### Computed volume per atom and density of crystals of three elements

Calculations with PBEsol+D4 in VASP supplied the volume per atom and density shown for the 18 crystals of three elements in this table. The mean atomic mass needs no calculation of this kind, since it is fixed by the formula of each crystal.

| crystal | structure | volume per atom (Å³) | density (g/cm³) | mean atomic mass (u) |
|---|---|---|---|---|
| BPO4 | I-4 | 10.45 | 2.801 | 17.63 |
| MgGeP2 | I-42d | 21.56 | 3.059 | 39.72 |
| NaHI | P4/nmm | 20.50 | 4.074 | 50.30 |
| EuAl2Si2 | P-3m1 | 20.15 | 4.320 | 52.42 |
| NaCrO2 | R-3m | 10.01 | 4.437 | 26.75 |
| CsPbBr3 | cubic perovskite | 39.87 | 4.830 | 115.96 |
| AgGaS2 | I-42d | 20.49 | 4.897 | 60.43 |
| Sr3SnO | Pm-3m | 26.11 | 5.057 | 79.51 |
| BaTiO3 | Amm2 | 12.67 | 6.113 | 46.64 |
| BaTiO3 | P4mm | 12.63 | 6.132 | 46.64 |
| BaTiO3 | cubic perovskite | 12.52 | 6.186 | 46.64 |
| Ce3CoBr3 | Pm-3m | 26.71 | 6.386 | 102.72 |
| SrAuSi3 | I4mm | 18.66 | 6.565 | 73.77 |
| Ge2Sb2Te5 | P-3m1 | 28.10 | 6.742 | 114.09 |
| KTaO3 | cubic perovskite | 12.62 | 7.054 | 53.61 |
| Cu2IBr | R-3m | 19.59 | 7.076 | 83.47 |
| BiClO | P4/nmm | 17.89 | 8.058 | 86.81 |
| ScTaN | P-3m1 | 13.62 | 9.750 | 79.97 |

At 39.87 Å³, the volume per atom of CsPbBr3 is the largest listed, whereas that of NaCrO2, at 10.01 Å³, is the smallest. The mean atomic mass and the volume per atom move largely in step, and a larger volume per atom is found mostly among the crystals whose mean atomic mass is higher. Compare ScTaN with MgGeP2. The former has the higher mean atomic mass, 79.97 u against 39.72 u, but its volume per atom is smaller, 13.62 Å³ against 21.56 Å³. Taking only the 3 crystals that contain bromine, the volume per atom averages 28.72 Å³, whereas the others average 17.20 Å³. With a mean atomic mass of 79.51 u for Sr3SnO and 79.97 u for ScTaN, the two are close in this respect, whereas the volume per atom is 26.11 Å³ for Sr3SnO and 13.62 Å³ for ScTaN.